Using SIESTA with WC, the density of states near the Fermi level and work function were calculated for 16 films that contain platinum, and the results are collected below. The crystal structures had been relaxed beforehand with PBEsol.

```
crystal	crystal structure	film	DOS within 0.2 eV of the Fermi level (states/eV per atom)	work function (eV)
Mn2Ni3Pt3(111)	–	8 Å, Pt at the surface	2.151	5.52
Co3Pt2Si4(110)	–	11 Å, Pt at the surface	0.636	5.12
NiPtSi2(110)	P4mm	9.2 Å	0.227	4.81
AgAuPt2(010)	C2/m	8.4 Å	0.762	4.77
Pt2SiGe(010)	Pmc2_1	6.0 Å	0.557	4.77
Ta3Pt2Si3Ge(001)	–	13 Å, Pt at the surface	0.538	4.76
Fe3Pt(111)	Cu3Au type	4.2 Å	1.170	4.73
GaPt2Sb(100)	Pmn2_1	7.6 Å	0.387	4.57
CrPtTe2(11-20)	P-3m1	4.2 Å	0.494	4.48
Al2Pt(311)	–	7 Å, Al at the surface	0.536	4.33
ZrPtSi2(100)	Pmn2_1	4.1 Å	0.461	4.32
Al3InPt2(311)	–	7 Å, In at the surface	0.522	4.17
TiAl3NiPt(010)	Amm2	3.9 Å	0.759	4.04
Al3NiPt2(311)	–	7 Å, Ni at the surface	0.427	4.03
LaNiPtSi2(100)	I4mm	8.3 Å	0.567	3.96
Ti2AuPt(110)	P4/mmm	8.0 Å	1.136	3.78
```

The largest work function in the table belongs to Mn2Ni3Pt3(111) (5.52 eV). The smallest belongs to Ti2AuPt(110) (3.78 eV). No clear relation between work function and density of states near the Fermi level is evident in this table. Of the crystals listed, 4 contain aluminium. Their mean work function is 4.14 eV, while that of the others is 4.63 eV.